## Net spin moment per atom and work function of films that contain iron

The table gives calculated values of the net spin moment per atom and work function for 9 films that contain iron. The calculations were done in SIESTA 5.4.2 with PBE.

```
crystal       crystal structure                    film  net moment per atom (μB)  work function (eV)
MnFeGe4(100)                  –  9 Å, Ge at the surface                       0.6                4.39
Fe2NiO3(001)             I4/mmm                  19.5 Å                       1.7                3.92
Fe3C2(110)               I4/mmm                   6.0 Å                       0.8                4.80
FeNi3(111)           Cu3Au type                   4.1 Å                       1.2                4.81
FeCoB(010)                 Ima2                  10.1 Å                       1.1                3.35
FeB(001)                   Cmcm                  10.3 Å                       0.8                4.80
FeRu(110)             CsCl type                   8.4 Å                       1.6                4.58
Fe3Co(010)                 Cmmm                   6.0 Å                       2.5                4.58
Fe2Ni(110)               I4/mmm                   7.0 Å                       2.1                4.09
```

Among these crystals, the work function is largest for FeNi3(111) (4.81 eV) and smallest for FeCoB(010) (3.35 eV). Knowing the work function of a crystal here does not say much about its net spin moment per atom.